### Change in volume per atom and distance to the site's neighbours for point defects in crystals that contain antimony

The table below gives the change in volume per atom and distance to the site's neighbours of 9 point defects in crystals that contain antimony, which I calculated with PBE in SIESTA.

\begin{tabular}{lrrrr}
\hline
crystal & crystal structure & defect & change in volume (\%) & mean distance to neighbours (Å) \\
\hline
In2SbP & P-4m2 & 6.25\% Sn & 0.8 & 2.7664 \\
SrCu2Sb2 & P4/nmm & 25\% Au & 4.0 & 2.8879 \\
GaInSb2 & R3m & 25\% Te & 5.0 & 2.9904 \\
GaSb & zinc blende & 25\% Cd & 3.8 & 2.8050 \\
GaIn2Sb3 & P3m1 & 25\% Si & -3.0 & 2.7072 \\
InSb & I-4m2 & 12.5\% Sn, +1\% biaxial strain in the (001) plane & 1.4 & 2.9326 \\
In3SbAs2 & P3m1 & S-doped, cell of 24 atoms & -1.2 & 2.7372 \\
GaInSbP & P3m1 & 25\% Si, +2\% biaxial strain in the (0001) plane & 1.2 & 2.5624 \\
GaAlSb2 & P-4m2 & 12.5\% Cd & 0.8 & 2.8030 \\
\hline
\end{tabular}

The change in volume per atom is largest for GaInSb2 with 25% Te and smallest for GaIn2Sb3 with 25% Si. As a rule, a larger change in volume per atom goes with a larger distance to the site's neighbours in this table, with some exceptions. GaInSbP with 25% Si and S-doped In3SbAs2 go against this: GaInSbP with 25% Si has the larger change in volume per atom of the two (1.2 % against -1.2 %), yet its distance to the site's neighbours is smaller (2.5624 Å against 2.7372 Å).